## Band gap, volume per atom and effective electron mass, crystals of four elements

Below are band gap, volume per atom and effective electron mass of 11 crystals of four elements. All values were calculated with r2SCAN+rVV10 in the unnamed plane-wave code.

| crystal | structure | band gap (eV) | volume per atom (Å³) | electron mass (mₑ) |
|---|---|---|---|---|
| Mg2ZnSn5O8 | Pmm2 | 1.22 | 16.43 | 0.6 |
| MgZn2Sn5O8 | Pmm2 | 1.29 | 16.45 | 0.7 |
| La2ZrPbO6 | R32 | 2.02 | 17.21 | 1.7 |
| BaTi2PbO6 | Pmm2 | 2.22 | 12.59 | 0.8 |
| ZrAl2PbO6 | R32 | 2.40 | 10.38 | 1.3 |
| BaCaTi2O6 | Pmm2 | 2.53 | 12.13 | 0.7 |
| SrZrAl2O6 | R32 | 3.99 | 10.14 | 1.4 |
| La2ScAlO6 | C2/m | 4.44 | 11.96 | 0.9 |
| La2ScGaO6 | C2/m | 4.51 | 12.41 | 1.0 |
| La2ScInO6 | C2/m | 4.70 | 13.58 | 1.3 |
| SiH9C3Cl | P2_1/m | 6.38 | 10.77 | 0.5 |

Effective electron mass is largest for La2ZrPbO6 (1.7 mₑ) and smallest for SiH9C3Cl (0.5 mₑ). Here band gap says little about effective electron mass.

The 3 crystals that contain zirconium have a mean effective electron mass of 1.5 mₑ, the rest 0.8 mₑ. La2ScAlO6 0.9 mₑ, La2ScGaO6 1.0 mₑ, La2ScInO6 1.3 mₑ: going down the group, effective electron mass increases each time.